All volume per atom and band gap values for the 7 crystals of space group Amm2 that contain oxygen below were calculated in the unnamed code at the PBEsol level.

```json
[
  {"crystal": "Sr2ZrPbO6", "volume per atom (Å³)": 14.70, "band gap (eV)": 0.9},
  {"crystal": "PbZrO3", "volume per atom (Å³)": 14.46, "band gap (eV)": 2.6},
  {"crystal": "Sr2ZrSnO6", "volume per atom (Å³)": 13.75, "band gap (eV)": 2.7},
  {"crystal": "K2TaBiO6", "volume per atom (Å³)": 13.67, "band gap (eV)": 0.0},
  {"crystal": "ZrRuPb2O6", "volume per atom (Å³)": 13.32, "band gap (eV)": 0.0},
  {"crystal": "K2TiTeO6", "volume per atom (Å³)": 12.34, "band gap (eV)": 0.0},
  {"crystal": "Zr2HfTiO8", "volume per atom (Å³)": 10.74, "band gap (eV)": 2.8}
]
```

The values give no clear sign that the volume per atom depends on the band gap here. The volume per atom ranges from 10.74 Å³ for Zr2HfTiO8 up to 14.70 Å³ for Sr2ZrPbO6. For the 3 crystals that contain lead, the mean volume per atom comes to 14.16 Å³, and for the others to 12.62 Å³.